# Calculated mean nearest-neighbour distance, maximum atomic spin moment and work function of films with (001) faces that contain selenium

All mean nearest-neighbour distance, maximum atomic spin moment and work function values in the following table come from PBEsol calculations in VASP. The table covers 7 films with (001) faces that contain selenium.

| crystal | crystal structure | film | mean nearest-neighbour distance (Å) | max. spin moment of an atom (μB) | work function (eV) |
|---|---|---|---|---|---|
| FeCo2Se4(001) | C2/m | 5.3 Å | 2.234 | 1.4 | 5.062 |
| Cr5Se4O6(001) | – | 7 Å, Se at the surface | 1.909 | 2.6 | 4.702 |
| MnNi2Se3(001) | – | 8 Å, Ni at the surface | 2.393 | 3.6 | 4.736 |
| MnFe2Se3(001) | – | 8 Å, Fe at the surface | 2.505 | 3.8 | 4.462 |
| MnZn2Se3(001) | – | 8 Å, Zn at the surface | 2.594 | 4.0 | 4.533 |
| ScMn2Se3(001) | – | 8 Å, Mn at the surface | 2.610 | 4.1 | 4.122 |
| MnSe(001) | – | 8 Å, Mn at the surface | 2.600 | 4.2 | 4.364 |

The maximum atomic spin moment ranges from 1.4 μB for FeCo2Se4(001) up to 4.2 μB for MnSe(001). Crystals with a larger mean nearest-neighbour distance mostly have a larger maximum atomic spin moment as well. Not every pair fits. The maximum atomic spin moment of FeCo2Se4(001) is smaller than that of Cr5Se4O6(001) (1.4 μB against 2.6 μB), although the mean nearest-neighbour distance of FeCo2Se4(001) is larger (2.234 Å against 1.909 Å).